### Crystals that contain oxygen: calculated densities of states near the Fermi level

Calculations with PBEsol+U in VASP supplied the densities of states near the Fermi level shown here for 14 crystals that contain oxygen. Before the calculations, each structure was relaxed with r2SCAN. Mean atomic mass is not a calculated result but follows from the chemical formula.

```
crystal       structure  DOS within 0.2 eV of the Fermi level (states/eV per atom)  mean atomic mass (u)
VO2              rutile                                                       0.55                    28
VO2            P4_2/mnm                                                       0.62                    28
V2O3               R-3c                                                       0.07                    30
Ca2CuO3            Immm                                                       0.12                    32
Sr2TiMoO6         Fm-3m                                                       0.34                    42
NbVCO               R3m                                                       0.45                    43
Sr2CuO3            Immm                                                       0.12                    48
SrMn2BiO6          I4mm                                                       0.10                    50
Sr2WMoO6          Fm-3m                                                       0.17                    55
LuTi2BiO6        P4/mmm                                                       0.59                    58
BaGe2PbO6        P4/mmm                                                       0.18                    59
TiBiO3             R-3c                                                       0.32                    61
Sr2Ti2Sb2OF2     I4/mmm                                                       0.38                    63
FeRuBi2O6          R-3m                                                       0.31                    67
```

VO2 (P4_2/mnm) has the highest density of states near the Fermi level in the table, at 0.62 states/eV per atom, and V2O3 the lowest, at 0.07 states/eV per atom. Between mean atomic mass and density of states near the Fermi level, the table shows no evident link. Similar mean atomic mass need not mean similar density of states near the Fermi level: LuTi2BiO6 (58 u, 0.59 states/eV per atom) and BaGe2PbO6 (59 u, 0.18 states/eV per atom) show this.

Calculations of this kind do not show whether all of these crystals can be made. Some exist only on paper.